**Work function, mean nearest-neighbour distance and surface energy of films with (11-20) faces: calculated values**

Please find below the work function, mean nearest-neighbour distance and surface energy of 10 films with (11-20) faces, which I calculated with PBEsol in Quantum ESPRESSO.

```
crystal            crystal structure   film  work function (eV)  mean nearest-neighbour distance (Å)  surface energy (J/m²)
ZrTi2WC4(11-20)                 R-3m  7.8 Å                3.88                                2.089                    3.4
V2AsC(11-20)                P6_3/mmc  6.1 Å                4.48                                2.101                    2.6
ZrTi2C(11-20)               P6_3/mmc  6.1 Å                3.28                                2.248                    2.5
SiC3(11-20)                      R3m  8.5 Å                4.96                                1.584                    2.2
AgRu(11-20)                     R-3m  9.5 Å                4.45                                2.608                    1.9
HfNbCN(11-20)                  P-6m2  7.4 Å                3.17                                2.092                    1.8
NbSiC2(11-20)                 P6_3mc  4.8 Å                4.09                                1.877                    1.8
CoNiSi2Ge2(11-20)                R3m  5.8 Å                4.82                                2.336                    1.5
TiCuO2(11-20)                   R-3m  8.7 Å                3.32                                1.886                    1.2
NiS(11-20)                 NiAs type  5.1 Å                5.19                                2.215                    0.7
```

Across these crystals, the work function and the mean nearest-neighbour distance vary without any clear relation to each other. The largest mean nearest-neighbour distance belongs to AgRu(11-20) (2.608 Å), and the smallest mean nearest-neighbour distance to SiC3(11-20) (1.584 Å). Although the work function of V2AsC(11-20) and that of AgRu(11-20) are almost equal, at 4.48 eV and 4.45 eV, their mean nearest-neighbour distance differs clearly: 2.101 Å against 2.608 Å.